The following table gathers the distance to the site's neighbours and change in volume per atom of 16 point defects in crystals that contain gallium. All values come from calculations with r2SCAN, carried out in VASP 6.6.1.

| crystal | crystal structure | defect | mean distance to neighbours (Å) | change in volume (%) |
|---|---|---|---|---|
| AlGaInAs3 | P3m1 | 25% Zn | 2.48 | -0.23 |
| AlGa5N6 | R3 | 20% Fe | 1.97 | 0.56 |
| AlGa2As3 | P3m1 | Zn-doped, cell of 36 atoms | 2.44 | -0.23 |
| GaIn2Sb3 | Pm | Te-doped, cell of 24 atoms | 2.91 | 1.49 |
| GaInSb2 | Cm | 8.33% Te | 2.85 | 1.67 |
| AlGaIn2N4 | Cm | 25% Si | 1.79 | -0.74 |
| Ga3InN4 | R3m | 25% C | 2.12 | 1.57 |
| Ga3In2Sb2As3 | R3m | Ge-doped, cell of 30 atoms | 2.55 | -1.75 |
| GaN | wurtzite | 25% Au | 2.15 | 6.77 |
| Ga2SbAs | P-4m2 | Se-doped, cell of 32 atoms | 2.59 | -0.10 |
| Ga6AsP5 | P3m1 | 20% Ge | 2.48 | 2.03 |
| AlGa5As6 | Pm | Hg-doped, cell of 24 atoms | 2.59 | 1.65 |
| GaIn4As5 | R3m | Cd-doped, cell of 30 atoms | 2.62 | -0.29 |
| ZrGa2 | Cmmm | 25% Hf | 2.93 | -0.82 |
| GaAlN2 | P3m1 | Mg-doped, cell of 32 atoms | 2.03 | 1.44 |
| Al2Ga3Sb5 | Cm | 16.7% Mg | 2.76 | 1.39 |

Of the crystals in the table, ZrGa2 with 25% Hf has the largest distance to the site's neighbours, 2.93 Å, and AlGaIn2N4 with 25% Si the smallest, 1.79 Å. In this table, the change in volume per atom and the distance to the site's neighbours show no clear relation to each other. Among the crystals, 5 contain nitrogen. Their distance to the site's neighbours averages 2.01 Å, and that of the others averages 2.65 Å.